This table holds the degree of spin polarisation near the Fermi level and Fermi velocity of 10 crystals of three elements, calculated with LDA in CP2K 2026.2. Structure relaxation was done earlier, with PBE. Mean atomic mass is taken from the formula and is not an output of the runs.

```
crystal  structure  mean atomic mass (u)  degree of spin polarisation (%)  mean Fermi velocity (×10⁵ m/s)
VCo2Pb     Heusler                 94.00                               77                           1.485
VCo2Sn     Heusler                 71.88                               71                           1.623
Mn2NCl        P3m1                 39.83                               35                           1.820
MgFeO2        R-3m                 28.04                              100                           1.917
CrMoC2        R-3m                 42.99                               31                           3.691
Fe2NiCu     P4/mmm                 58.48                               61                           3.757
MnNi2Ge    Heusler                 61.24                               22                           4.205
Al2CoNi     P4/mmm                 42.90                               12                           4.361
MnCd2Cu     P4/mmm                 85.83                               49                           5.218
Al2CoAg     P4/mmm                 55.19                                1                           6.054
```

As a rule in this table, a higher Fermi velocity goes together with a lower degree of spin polarisation near the Fermi level. One pair that does not fit is MgFeO2 (Fermi velocity 1.917 ×10⁵ m/s, degree of spin polarisation near the Fermi level 100 %) and VCo2Sn (Fermi velocity 1.623 ×10⁵ m/s, degree of spin polarisation near the Fermi level 71 %). The Fermi velocity of MgFeO2 is higher, and still its degree of spin polarisation near the Fermi level is higher. Fe2NiCu and Mn2NCl also go against the trend: Fe2NiCu has the higher Fermi velocity (3.757 ×10⁵ m/s against 1.820 ×10⁵ m/s), yet its degree of spin polarisation near the Fermi level is higher, 61 % against 35 % for Mn2NCl.